Calculated effective electron mass and band gap for crystals that contain sulfur

The effective electron mass and band gap shown for these 10 crystals that contain sulfur come from TASK calculations run in VASP 6.6.1. All structures come from an earlier relaxation with PBEsol. The mean atomic mass is derived from the formula alone.

```
crystal	structure	mean atomic mass (u)	electron mass (mₑ)	band gap (eV)
RbNbS3	Amm2	54.91	0.37	0.471
ZnHgSeS	P3m1	94.25	0.13	1.332
Cd5Te2Se2S	R3m	100.73	0.16	1.394
LiAgS	half-Heusler	48.96	0.21	1.771
Zn5Te2Se2S	R3m	77.21	0.20	1.843
GaCuS2	I-42d	49.35	0.24	1.930
AgGaS2	I-42d	60.43	0.23	2.297
NaGaS2	I-42d	39.21	0.57	4.620
KNa3H4S4	P1	20.03	0.65	5.570
K3NaH4S4	P1	22.71	0.68	5.625
```

Of the crystals listed, K3NaH4S4 has the largest effective electron mass, at 0.68 mₑ, and ZnHgSeS the smallest, at 0.13 mₑ. As a rule, the mean atomic mass is lower where the effective electron mass is larger, with some exceptions. Compared with LiAgS, RbNbS3 has the larger effective electron mass (0.37 mₑ against 0.21 mₑ) and still the higher mean atomic mass (54.91 u against 48.96 u). Crystals that contain sodium, 3 in number, average 0.63 mₑ in effective electron mass. The remaining ones average 0.22 mₑ.